Table of point defects in crystals that contain aluminium: outward shift of the neighbours and maximum shift of a host atom

The table lists the outward shift of the neighbours and maximum shift of a host atom of 8 point defects in crystals that contain aluminium. All values were calculated with EAM in LAMMPS 22 Jul 2025.

| crystal | crystal structure | defect | mean outward shift of neighbours (Å) | max. shift of a host atom (Å) |
|---|---|---|---|---|
| Al4Ni | R-3m | Ni vacancy, cell of 34 atoms | −0.08 | 0.090 |
| Al4Cu9 | P-43m | Cu vacancy (site 4 of 6), cell of 51 atoms | −0.05 | 0.137 |
| Al2Cu | P-3m1 | Al vacancy, cell of 26 atoms | −0.04 | 0.051 |
| Al5Co4Ni | P4/m | Co vacancy, cell of 29 atoms | −0.03 | 0.043 |
| TiAl3 | Cmmm | Al vacancy (next to 10 Al and 2 Ti), cell of 35 atoms | −0.01 | 0.040 |
| TaAl3 | I4/mmm | Ta-on-Al antisite (site 2 of 2), cell of 36 atoms | 0.00 | 0.146 |
| Al3Cu2 | C2/m | Al-on-Cu antisite, cell of 35 atoms | 0.04 | 0.099 |
| AlNi | CsCl type | Al-on-Ni antisite, cell of 32 atoms | 0.09 | 0.088 |

The maximum shift of a host atom and the outward shift of the neighbours are not related in any clear way here. The outward shift of the neighbours ranges from −0.08 Å for the Ni vacancy in Al4Ni to 0.09 Å for the Al-on-Ni antisite in AlNi.